Here is a table of 9 films that contain oxygen with their minimum direct gap, ionisation energy and electron affinity, all calculated with vdW-DF in SIESTA 5.4.2. For the structures themselves, a relaxation with PBE was done first, and these calculations start from it.

<table>
<tr><th>crystal</th><th>crystal structure</th><th>film</th><th>minimum direct gap (eV)</th><th>ionisation energy (eV)</th><th>electron affinity (eV)</th></tr>
<tr><td>PbSbAsO6(11-20)</td><td>P312</td><td>5.2 Å</td><td>2.88</td><td>6.690</td><td>3.972</td></tr>
<tr><td>AlGaO3(100)</td><td>C2/m</td><td>5.9 Å</td><td>3.05</td><td>7.037</td><td>3.992</td></tr>
<tr><td>V2Cd2O7(110)</td><td>C2/m</td><td>5.5 Å</td><td>2.57</td><td>7.236</td><td>4.715</td></tr>
<tr><td>BiVO4(110)</td><td>I4_1/amd</td><td>7.8 Å</td><td>2.19</td><td>7.418</td><td>5.229</td></tr>
<tr><td>MgGeO3(001)</td><td>C2/c</td><td>5.1 Å</td><td>2.70</td><td>6.295</td><td>3.702</td></tr>
<tr><td>LiTaO3(11-20)</td><td>R3c</td><td>10.4 Å</td><td>3.42</td><td>6.737</td><td>3.314</td></tr>
<tr><td>Ba2CaMoO6(110)</td><td>Fm-3m</td><td>6.0 Å</td><td>2.61</td><td>4.596</td><td>2.132</td></tr>
<tr><td>Al2O3(0001)</td><td>R-3c</td><td>4.4 Å</td><td>3.39</td><td>5.830</td><td>2.437</td></tr>
<tr><td>TiO2(001)</td><td>rutile</td><td>5.9 Å</td><td>2.66</td><td>6.787</td><td>4.125</td></tr>
</table>

At the top end of the ionisation energy column sits BiVO4(110) with 7.418 eV. At the bottom end sits Ba2CaMoO6(110) with 4.596 eV. The electron affinity and the ionisation energy broadly move together here. A larger electron affinity usually means a higher ionisation energy, though not in every case. PbSbAsO6(11-20) goes against this. Its electron affinity is larger than that of LiTaO3(11-20) (3.972 eV against 3.314 eV), yet its ionisation energy is lower (6.690 eV against 6.737 eV).